Calculations with PET-OMat-S in UPET provided the substitution energy, change in volume per atom and distance to the site's neighbours of 13 point defects in crystals that contain cobalt, which are presented in the following table.

<table>
<tr><th>crystal</th><th>crystal structure</th><th>defect</th><th>substitution energy (eV)</th><th>change in volume (%)</th><th>mean distance to neighbours (Å)</th></tr>
<tr><td>Al3CoCu</td><td>P3m1</td><td>Ni-doped, cell of 30 atoms</td><td>−0.77</td><td>−0.6</td><td>2.56</td></tr>
<tr><td>AlCo2Ni</td><td>I4/mmm</td><td>Pt-doped, cell of 32 atoms</td><td>−0.37</td><td>1.7</td><td>2.59</td></tr>
<tr><td>HfCoSi</td><td>half-Heusler</td><td>Ta-doped, cell of 24 atoms</td><td>−0.16</td><td>−1.1</td><td>2.44</td></tr>
<tr><td>CoSi2</td><td>fluorite</td><td>Pt-doped, cell of 24 atoms</td><td>−0.06</td><td>3.6</td><td>2.48</td></tr>
<tr><td>CoGe</td><td>P2_13</td><td>Ru-doped, cell of 32 atoms</td><td>0.02</td><td>1.2</td><td>2.70</td></tr>
<tr><td>MnBe2Co</td><td>Heusler</td><td>Ru-doped, cell of 32 atoms</td><td>0.25</td><td>1.9</td><td>2.36</td></tr>
<tr><td>NbCo2</td><td>cubic Laves</td><td>V-doped, cell of 24 atoms</td><td>0.25</td><td>−0.9</td><td>2.78</td></tr>
<tr><td>CoCuSn4</td><td>P4/mmm</td><td>Mn-doped, cell of 24 atoms</td><td>0.33</td><td>−1.4</td><td>2.72</td></tr>
<tr><td>Co3Ni2Si10</td><td>C2/m</td><td>Fe-doped, cell of 30 atoms</td><td>0.35</td><td>−0.1</td><td>2.31</td></tr>
<tr><td>MnFe6Co</td><td>P4/mmm</td><td>Pd-doped, cell of 32 atoms</td><td>0.51</td><td>1.4</td><td>2.54</td></tr>
<tr><td>La2FeCoSi2</td><td>P-4m2</td><td>Ga-doped, cell of 24 atoms</td><td>0.88</td><td>1.3</td><td>2.44</td></tr>
<tr><td>HfCo4Ge6</td><td>I-42m</td><td>Sb-doped, cell of 33 atoms</td><td>0.92</td><td>1.6</td><td>2.43</td></tr>
<tr><td>YCo4B</td><td>P6/mmm</td><td>Ca-doped, cell of 36 atoms</td><td>1.18</td><td>0.4</td><td>3.13</td></tr>
</table>

The highest substitution energy in the table belongs to Ca-doped YCo4B, with 1.18 eV. At the other end of the range lies Ni-doped Al3CoCu, with −0.77 eV. No consistent tendency in the distance to the site's neighbours can be read from the substitution energy for this set of crystals. The defects considered carry no charge. Their energies are stated for atoms exchanged with the pure elements.